Table of net spin moment per atom, volume per atom and formation energy for crystals of space group P-4m2

Here we look at 9 crystals of space group P-4m2. The table shows their net spin moment per atom, volume per atom and formation energy. We calculated these values with PBE, using VASP 6.6.1.

| crystal | net moment per atom (μB) | volume per atom (Å³) | formation energy (eV/atom) |
|---|---|---|---|
| Fe2Co3Cu3 | 1.295 | 11.5 | 0.097 |
| MnCoNi3Pd3 | 1.110 | 13.1 | -0.054 |
| Mn3IrP | 0.000 | 16.0 | 0.155 |
| Sr4Ni7Sn9 | 0.000 | 22.1 | -0.380 |
| Zn5CuO6 | 0.083 | 12.3 | -1.244 |
| Fe2Co3Au3 | 1.358 | 13.9 | 0.134 |
| Nb4FeNi2As8 | 0.081 | 16.3 | -0.298 |
| CdCoTe2 | 0.000 | 30.4 | -0.097 |
| MnFeNi4Pt2 | 1.245 | 12.6 | -0.210 |

The volume per atom is largest for CdCoTe2. Its value is 30.4 Å³. The volume per atom is smallest for Fe2Co3Cu3. Its value is 11.5 Å³. The volume per atom and the net spin moment per atom tend to move in opposite directions. Where the volume per atom is larger, the net spin moment per atom is usually smaller. A few crystals may not follow this. The trend has exceptions, and Fe2Co3Au3 and Zn5CuO6 are one example. Fe2Co3Au3 has a larger volume per atom than Zn5CuO6 (13.9 Å³ versus 12.3 Å³). Still, the net spin moment per atom of Fe2Co3Au3 is larger (1.358 μB versus 0.083 μB). Let us compare averages. The 4 crystals that contain iron have a mean volume per atom of 13.6 Å³. The rest have a mean volume per atom of 18.8 Å³. A calculation does not prove that a crystal can be made. Some of these crystals exist only on paper.